**Calculated minimum direct gap and electron affinity for films that contain selenium**

This entry collects the minimum direct gap and electron affinity of 16 films that contain selenium. All values come from LAK calculations run in VASP. Atomic positions and cells were taken from a prior relaxation with r2SCAN.

```
crystal	crystal structure	film	minimum direct gap (eV)	electron affinity (eV)
Ge6TeSe5(010)	Cm	17.8 Å	0.88	4.062
Ge2SnTe2Se(11-20)	P3m1	6.3 Å	1.01	4.125
PtSnSe(001)	P2_13	6.4 Å	1.08	4.461
SnSe(001)	rock salt	12.0 Å	1.11	3.081
GeSnTeSe(11-20)	R3m	8.4 Å	1.14	3.886
ZrSe2(100)	Pca2_1	13.3 Å	1.37	3.244
SnPbTeSe(100)	P4/nmm	4.4 Å	1.39	3.408
Sn2TeSe(11-20)	R-3m	4.3 Å	1.45	3.535
SrSe(110)	rock salt	6.6 Å	1.47	2.511
Cd2Pb3Se5(010)	C2/m	12.0 Å	1.57	3.332
InAgSe2(110)	I-42d	8.6 Å	1.60	4.323
NaInSe2(11-20)	R-3m	9.9 Å	1.68	3.564
MgCd2Te2Se(010)	Cm	11.2 Å	2.27	3.599
BeCd4Te3Se2(010)	Cm	4.3 Å	2.51	3.304
Na4SeS(101)	P4/mmm	7.7 Å	2.78	1.480
CdSeO4(100)	Pmn2_1	13.1 Å	3.10	5.444
```

Plotted against each other, the electron affinity and the minimum direct gap of these crystals scatter without a clear trend. With an electron affinity of 3.244 eV for ZrSe2(100) and 3.304 eV for BeCd4Te3Se2(010), the two are close in this respect, whereas the minimum direct gap is 1.37 eV for ZrSe2(100) and 2.51 eV for BeCd4Te3Se2(010). Of the crystals in the table, CdSeO4(100) has the largest electron affinity, at 5.444 eV, and Na4SeS(101) has the smallest, at 1.480 eV.